The mean nearest-neighbour distance, minimum direct gap and ionisation energy shown below were not measured but calculated, with optB88-vdW in SIESTA 5.4.2, for 7 films that contain selenium.

| crystal | film | mean nearest-neighbour distance (Å) | minimum direct gap (eV) | ionisation energy (eV) |
|---|---|---|---|---|
| CsHgSe(001) | 7 Å, Cs at the surface | 2.9755 | 1.40 | 2.33 |
| RbHgSe(001) | 7 Å, Rb at the surface | 2.9632 | 1.36 | 2.88 |
| TlHgSe(001) | 7 Å, Tl at the surface | 2.9508 | 0.78 | 4.25 |
| KHgSe(001) | 7 Å, K at the surface | 2.9501 | 1.35 | 3.43 |
| Cd3Te2Se(110) | 14 Å, Se at the surface | 2.7400 | 0.96 | 5.38 |
| Mg2Zn2TeSe3(11-20) | 8 Å, Te at the surface | 2.5174 | 2.39 | 6.09 |
| MgZnSe2(11-20) | 8 Å, Se at the surface | 2.4889 | 2.46 | 6.24 |

In most cases, the crystal with the larger mean nearest-neighbour distance of a pair is also the one whose ionisation energy is lower, so one property tends to fall as the other rises. The comparison of TlHgSe(001) with KHgSe(001) goes against the trend. Although TlHgSe(001) has the larger mean nearest-neighbour distance of the two, 2.9508 Å rather than 2.9501 Å, its ionisation energy is higher: 4.25 eV against 3.43 eV.

Among the crystals listed, 4 contain mercury. Their ionisation energy averages 3.22 eV, compared with 5.90 eV for the others. If we sort the table by ionisation energy, MgZnSe2(11-20) comes out on top with 6.24 eV, and CsHgSe(001) sits at the bottom with 2.33 eV.